## Crystals of two elements compared by bulk modulus, band gap and elastic constant C44

Listed below are 18 crystals of two elements together with their bulk modulus, band gap and elastic constant C44, as calculated in tblite 0.8.0 at the GFN1-xTB level.

| crystal | structure | bulk modulus (GPa) | band gap (eV) | C44 (GPa) |
|---|---|---|---|---|
| SiGe | wurtzite | 75.64 | 0.460 | 30 |
| AgCl | rock salt | 63.23 | 1.878 | 2 |
| CuI | zinc blende | 53.16 | 2.678 | 24 |
| BN | zinc blende | 389.74 | 9.759 | 433 |
| Ge7Sn | P3m1 | 66.98 | 0.000 | 24 |
| GeC3 | P-4m2 | 291.32 | 3.231 | 231 |
| Si7Ge3 | R3m | 80.78 | 0.419 | 38 |
| SiGe7 | P3m1 | 69.03 | 0.000 | 28 |
| SiGe | zinc blende | 76.32 | 0.342 | 48 |
| ZrS2 | fluorite | 79.96 | 0.000 | 19 |
| CuCl | zinc blende | 59.71 | 1.755 | 18 |
| Si7Sn | P-43m | 85.16 | 0.000 | 48 |
| CuBr | zinc blende | 51.06 | 2.183 | 17 |
| BP | R-3m | 163.16 | 1.295 | 114 |
| TiS2 | Fd-3m | 30.41 | 0.275 | 24 |
| Si7Sn | I-42m | 86.08 | 0.000 | 51 |
| SiGe | NiAs type | 103.07 | 0.000 | 33 |
| Nb5S4 | I4/m | 63.16 | 0.000 | 44 |

Of the crystals listed, BN has the highest elastic constant C44 (433 GPa) and AgCl the lowest (2 GPa). There is a tendency, rather than a strict rule, for a higher bulk modulus to accompany a higher elastic constant C44. Compare ZrS2 with Nb5S4. The bulk modulus is 79.96 GPa for ZrS2 and 63.16 GPa for Nb5S4, so ZrS2 has the higher bulk modulus, but its elastic constant C44 is lower: 19 GPa against 44 GPa.